# Results for crystals of space group Fm-3m: minimum direct gaps

For 10 crystals of space group Fm-3m, the minimum direct gaps were calculated with revPBE using FLEUR, and the table gives the results. Structures come from a prior relaxation with PBEsol. The mean atomic mass comes from the chemical formula, not from the calculations.

| crystal | mean atomic mass (u) | minimum direct gap (eV) |
|---|---|---|
| K2SnCl6 | 45.5 | 2.552 |
| ZrHfSn2O6 | 60.3 | 1.800 |
| Na3As | 36.0 | 0.344 |
| Na6CdBr8 | 59.3 | 3.610 |
| Cs2AgSbCl6 | 70.8 | 2.380 |
| Cs2NaSbCl6 | 62.3 | 3.298 |
| La2ScBiO6 | 62.8 | 0.217 |
| SrCaTi2O6 | 31.9 | 1.944 |
| Cs2LiYCl6 | 57.4 | 5.030 |
| Cs2NaInCl6 | 61.6 | 3.346 |

In this table, the minimum direct gap and the mean atomic mass show no clear relation.